Crystals of space group C2 that contain oxygen: mean nearest-neighbour distance, band gap, formation energy and density

The table below lists the mean nearest-neighbour distance, band gap, formation energy and density of 9 crystals of space group C2 that contain oxygen, and every value in it was calculated with PBEsol in Quantum ESPRESSO. Keep in mind that this kind of calculation does not show whether all of these crystals can be made. Some of them are known only from theory.

```
crystal,mean nearest-neighbour distance (Å),band gap (eV),formation energy (eV/atom),density (g/cm³)
La2TaNbO8,1.976,3.70,-3.27,6.97
HfTiSi6O16,1.640,4.51,-2.93,2.56
Si3SnO8,1.651,3.54,-2.49,2.96
B3BiO6,1.451,3.84,-2.20,4.83
Si2GeSnO8,1.665,3.41,-2.18,3.42
V2ZnCdO7,1.783,2.36,-2.02,4.58
Ga3AsP2O12,1.638,3.72,-1.95,3.77
NbVAg6O8,1.935,0.89,-1.14,6.62
In3Cu5O4,1.940,0.00,-0.44,6.38
```

In most cases, the crystal with the larger band gap of a pair is also the one whose mean nearest-neighbour distance is smaller, so one property tends to fall as the other rises. An exception can be found in La2TaNbO8 and V2ZnCdO7. With 3.70 eV, La2TaNbO8 has a larger band gap than V2ZnCdO7 with 2.36 eV, yet its mean nearest-neighbour distance (1.976 Å) is larger than the mean nearest-neighbour distance of V2ZnCdO7 (1.783 Å). Of all the crystals listed, La2TaNbO8 has the largest mean nearest-neighbour distance (1.976 Å) and B3BiO6 the smallest (1.451 Å).